# Results for hydrogen interstitials in crystals that contain sulfur: maximum shift of a host atom and maximum gap near the Fermi level

We start with 16 hydrogen interstitials in crystals that contain sulfur. Their maximum shift of a host atom and maximum gap near the Fermi level were calculated with r2SCAN in the unnamed code, and the table shows the results.

```
crystal    crystal structure                            defect  max. shift of a host atom (Å)  max. gap near the Fermi level (eV)
CrCuS2                   R3m  H interstitial, cell of 29 atoms                           0.41                                0.22
MgNb2S4                 Pnnm  H interstitial, cell of 29 atoms                           0.06                                0.44
Cu2AgAsS4              I-42m  H interstitial, cell of 41 atoms                           0.82                                0.46
CuIrGeS4                Imma  H interstitial, cell of 29 atoms                           0.21                                0.52
LuHS                  P4/nmm  H interstitial, cell of 25 atoms                           0.13                                0.81
In4Te5S                   Cm  H interstitial, cell of 31 atoms                           0.36                                0.85
Zn5Te3S2                 R3m  H interstitial, cell of 31 atoms                           0.62                                1.01
Cd5HgSeS5               P31m  H interstitial, cell of 37 atoms                           0.51                                1.13
ZrSO                  P4/nmm  H interstitial, cell of 49 atoms                           0.11                                1.20
ThRbCuS3                Cmcm  H interstitial, cell of 37 atoms                           0.09                                1.29
FeS2                    Pnnm  H interstitial, cell of 49 atoms                           0.09                                1.33
MnS                     R-3m  H interstitial, cell of 29 atoms                           0.21                                1.41
Mg2SeS                   R3m  H interstitial, cell of 33 atoms                           0.04                                1.45
Rb2MnS2                 Ibam  H interstitial, cell of 31 atoms                           0.46                                1.48
Li2S            antifluorite  H interstitial, cell of 49 atoms                           0.03                                1.75
Zn6SeS5                   Cm  H interstitial, cell of 25 atoms                           0.46                                1.82
```

There is no obvious tendency connecting maximum gap near the Fermi level and maximum shift of a host atom in this table, so one cannot be used to guess the other.